We calculated the mean nearest-neighbour distance, elastic constant C12 and elastic constant C11 of 9 crystals of space group R-3m with MACE-MPA-0 in MACE 0.3.16, and the table collects the results.

| crystal | mean nearest-neighbour distance (Å) | C12 (GPa) | C11 (GPa) |
|---|---|---|---|
| BaPbO2 | 2.3118 | 23 | 47.88 |
| KCrS2 | 2.6188 | 42 | 124.12 |
| SrCaO2 | 2.4869 | 53 | 172.93 |
| BaAu4As2 | 2.7875 | 58 | 80.15 |
| RbLi6BiO6 | 2.0912 | 62 | 159.55 |
| Y4InN5 | 2.4291 | 88 | 299.42 |
| Al3Cu4 | 2.5894 | 89 | 161.39 |
| Ti2Nb2MoC5 | 2.1951 | 167 | 521.77 |
| Al2RuB6 | 1.9165 | 241 | 434.87 |

The elastic constant C11 and the elastic constant C12 tend to rise together: a higher elastic constant C11 usually means a higher elastic constant C12. SrCaO2 and RbLi6BiO6 go against this tendency: SrCaO2 has the higher elastic constant C11 (172.93 GPa against 159.55 GPa), yet its elastic constant C12, 53 GPa, is lower than that of RbLi6BiO6, 62 GPa. Of the crystals listed, 3 contain oxygen. Their mean elastic constant C11 is 126.79 GPa, compared with 270.29 GPa for the others.